### Gap between filled and empty levels and maximum atomic spin moment across point defects in crystals that contain sulfur

For 6 point defects in crystals that contain sulfur, the gap between filled and empty levels and maximum atomic spin moment given here were computed with HSE06, using the unnamed plane-wave code. Atomic positions and cells were taken from a prior relaxation with r2SCAN+rVV10.

| crystal | crystal structure | defect | gap between filled and empty levels (eV) | max. spin moment of an atom (μB) |
|---|---|---|---|---|
| ZrS2 | CdI2 type | W-doped, cell of 27 atoms | 0.370 | 1.205 |
| WMo3Te7S | Cm | Bi-doped, cell of 48 atoms | 0.394 | 0.546 |
| PtS2 | CdI2 type | Bi-doped, cell of 27 atoms | 0.590 | 0.109 |
| PdGeS3 | C2/m | Bi-doped, cell of 30 atoms | 0.739 | 0.297 |
| SnS2 | P6_3mc | Au-doped, cell of 54 atoms | 0.979 | 0.264 |
| HfS2 | CdI2 type | Mn-doped, cell of 27 atoms | 1.068 | 3.488 |

The largest gap between filled and empty levels in the set belongs to Mn-doped HfS2 (1.068 eV), and the smallest belongs to W-doped ZrS2 (0.370 eV). Within this table there is no discernible connection between the maximum atomic spin moment and the gap between filled and empty levels.